For 8 crystals of space group Fm-3m, the density and volume per atom were calculated with SevenNet-0 in SevenNet. The values are collected in the following table.

```
crystal    density (g/cm³)  volume per atom (Å³)
K3Bi                  3.24                 41.81
Rb2SnBr6              3.87                 36.70
Ba2CaMoO6             5.48                 15.36
Sr2NbInO6             5.60                 14.21
Sr2CrSnO6             5.73                 12.81
Ca2HfSnO6             5.78                 13.61
Sr2CuBiO6             6.58                 13.71
V3Ru                  7.85                 13.43
```

The highest density in the table belongs to V3Ru (7.85 g/cm³), the lowest to K3Bi (3.24 g/cm³). In general, a larger volume per atom goes with a lower density, although the trend is not strict. The comparison of Sr2CuBiO6 with Sr2CrSnO6 departs from the trend: the volume per atom is 13.71 Å³ for Sr2CuBiO6 and 12.81 Å³ for Sr2CrSnO6, but the density is 6.58 g/cm³ and 5.73 g/cm³, so Sr2CuBiO6 has the higher value. The higher density of Sr2CuBiO6 despite its larger volume per atom follows from its mean atomic mass, 54.38 u compared with 44.19 u for Sr2CrSnO6. With a volume per atom of 13.61 Å³ for Ca2HfSnO6 and 13.43 Å³ for V3Ru, the two crystals are almost equal in this respect. Their density, however, is 5.78 g/cm³ and 7.85 g/cm³.